Using GPAW, the band gap and formation energy of the 10 crystals of space group Pc collected in this table were computed with PBEsol. The column of mean atomic masses is derived from the formulas rather than computed.

| crystal | band gap (eV) | formation energy (eV/atom) | mean atomic mass (u) |
|---|---|---|---|
| HfTiSe4 | 0.2 | −1.0560 | 90.4 |
| CdPdP4 | 0.1 | −0.1763 | 57.1 |
| In4SbAs3 | 0.0 | −0.1617 | 100.7 |
| TaNbP2 | 0.0 | −1.0760 | 84.0 |
| VSnSe4 | 0.0 | −0.3651 | 80.9 |
| HgPdP4 | 0.3 | −0.1073 | 71.8 |
| TaNbBi2 | 0.0 | 0.3496 | 173.0 |
| ZrSnTeSeS2 | 0.0 | −0.7961 | 80.1 |
| MgZnPI | 0.8 | −0.4989 | 61.9 |
| ZnPdP4 | 0.5 | −0.2518 | 49.3 |

Along the series ZnPdP4 0.5 eV, CdPdP4 0.1 eV, HgPdP4 0.3 eV, where one element moves down its group, the band gap does not change in one direction throughout. In most cases, a larger band gap goes together with a lower mean atomic mass. One deviation concerns HfTiSe4 and ZrSnTeSeS2, where the band gap is larger for HfTiSe4 (0.2 eV, compared with 0.0 eV for ZrSnTeSeS2) but the mean atomic mass of HfTiSe4 (90.4 u) is higher than that of ZrSnTeSeS2 (80.1 u). Likewise, HgPdP4 shows the larger band gap when compared with CdPdP4 (0.3 eV and 0.1 eV, respectively), but its mean atomic mass is higher (71.8 u against 57.1 u). Splitting the table into the 5 crystals that contain phosphorus and the rest gives mean values of band gap of 0.3 eV and 0.0 eV, respectively.

Compared with measurement, band gaps from PBEsol are usually too small.